Table of distance to the site's neighbours and change in volume per atom for point defects in crystals that contain sulfur

The table lists the distance to the site's neighbours and change in volume per atom of 12 point defects in crystals that contain sulfur, calculated with PBEsol in VASP.

```
crystal      crystal structure                      defect  mean distance to neighbours (Å)  change in volume (%)
MgZn7Se2S6                P3m1                    16.7% Sb                           2.6175                 4.180
HgS                zinc blende   I-doped, cell of 32 atoms                           3.0181                 3.168
LaS2                    P2_1/c  Sb-doped, cell of 24 atoms                           3.1039                 2.829
CdHg5SeS5                 P3m1                    6.67% Bi                           2.8160                 2.029
SnPb3S4                 P4/mmm                    6.25% Bi                           3.0587                 1.671
Na2Sr2CS                   P-6  Cl-doped, cell of 36 atoms                           3.1392                 1.074
Zn3Hg2Te3S2                R3m  Ga-doped, cell of 30 atoms                           2.6705                 0.943
Cd3SeS2                 I4/mmm                      10% As                           2.7632                 0.816
Rb2TiCu2S4            P4_2/mcm                     6.25% P                           2.2896                 0.325
PbS                  rock salt  Li-doped, cell of 32 atoms                           2.8508                -2.428
Sn2SeS3                   Imm2                      25% Al                           2.4511                -5.667
BaS                  rock salt                      25% La                           3.0867                -7.280
```

Knowing the distance to the site's neighbours of a crystal in this table tells little about its change in volume per atom. Of all entries, MgZn7Se2S6 with 16.7% Sb has the largest change in volume per atom (4.180 %) and BaS with 25% La the smallest change in volume per atom (-7.280 %).